The table below lists the defect formation energy and maximum shift of a host atom of 19 point defects in crystals that contain oxygen, all of which I calculated with PBEsol in VASP 6.6.1.

```
crystal	crystal structure	defect	defect formation energy (eV)	max. shift of a host atom (Å)
Na3BiO4	P2/c	Bi vacancy, cell of 31 atoms	10.443	0.3
MnRh2O4	spinel	Mn vacancy, cell of 27 atoms	2.099	0.2
CdAs2O6	P-31m	O interstitial, cell of 28 atoms	2.199	0.8
YScO3	C2/m	Y-on-Sc antisite, cell of 30 atoms	0.077	0.2
CuO	P4_2/mmc	N interstitial, cell of 33 atoms	2.659	1.0
ZrHf3O8	Amm2	O vacancy (site 2 of 6), cell of 23 atoms	6.312	0.1
K3Ca2SbO6	Fddd	Sb-on-Ca antisite, cell of 24 atoms	5.518	0.3
Si2GeSnO8	Cmm2	O vacancy (next to 1 Ge, 1 Si and 1 Sn), cell of 23 atoms	4.519	0.4
Zn2GeSnO6	R3	Zn-on-Ge antisite, cell of 40 atoms	4.290	0.2
AlAgO2	P6_3/mmc	H interstitial, cell of 33 atoms	1.270	0.1
Hf2N2O	I4/mmm	Hf vacancy, cell of 24 atoms	14.047	0.1
Ba2ZrTiO6	Fm-3m	Ti vacancy, cell of 39 atoms	15.638	0.1
Ta2O5	Cmmm	K interstitial, cell of 29 atoms	-1.310	0.1
Sr2ZrTiO6	I4/m	O vacancy (4-fold site), cell of 29 atoms	6.258	0.1
HfTi2GeO8	Pmmm	O vacancy (next to 2 Ge and 1 Ti), cell of 35 atoms	4.127	0.2
ZrHfO4	Pc	Cu interstitial, cell of 25 atoms	4.244	0.3
TiCoCuO4	Imma	Ti vacancy, cell of 27 atoms	8.103	0.3
LaAlO3	Cmcm	Al vacancy (site 2 of 2), cell of 29 atoms	12.086	0.3
MgO	wurtzite	O interstitial, cell of 49 atoms	1.232	0.7
```

The defect formation energy ranges from -1.310 eV for the K interstitial in Ta2O5 to 15.638 eV for the Ti vacancy in Ba2ZrTiO6. Knowing the defect formation energy of a crystal in this table tells little about its maximum shift of a host atom. I treat the defects as neutral and take their energies for atoms exchanged with the pure elements.